I calculated the density and mean nearest-neighbour distance of 17 crystals with the half-Heusler structure with MACE-MPA-0 in MACE 0.3.16 and list the results in the table below. I list the mean atomic mass for reference. It follows from the chemical formula rather than from the calculations.

\begin{tabular}{lrrr}
\hline
crystal & density (g/cm³) & mean atomic mass (u) & mean nearest-neighbour distance (Å) \\
\hline
TaFeBi & 13.8 & 148.59 & 2.5940 \\
DyPtBi & 12.4 & 188.85 & 2.9103 \\
HfPtSi & 11.8 & 133.89 & 2.6360 \\
HfNiSn & 10.4 & 118.63 & 2.6446 \\
TiIrAs & 9.9 & 105.00 & 2.5826 \\
ZrPtSi & 9.1 & 104.80 & 2.6505 \\
TiPtSi & 8.8 & 90.34 & 2.5562 \\
ZrCoSb & 8.0 & 90.64 & 2.6359 \\
MnPdSb & 7.8 & 94.37 & 2.6969 \\
TiPdSn & 7.6 & 91.00 & 2.6892 \\
TiNiSb & 7.3 & 76.11 & 2.5614 \\
NiSiGe & 6.0 & 53.14 & 2.4355 \\
MgAgSb & 5.9 & 84.64 & 2.8501 \\
ZrHO & 5.8 & 36.08 & 2.1587 \\
LiMgAs & 2.9 & 35.39 & 2.6937 \\
RbNaSe & 2.8 & 62.48 & 3.2968 \\
NaLiSe & 2.6 & 36.30 & 2.8169 \\
\hline
\end{tabular}

The mean nearest-neighbour distance ranges from 2.1587 Å for ZrHO to 3.2968 Å for RbNaSe. The mean nearest-neighbour distance does not follow the density in any clear way here.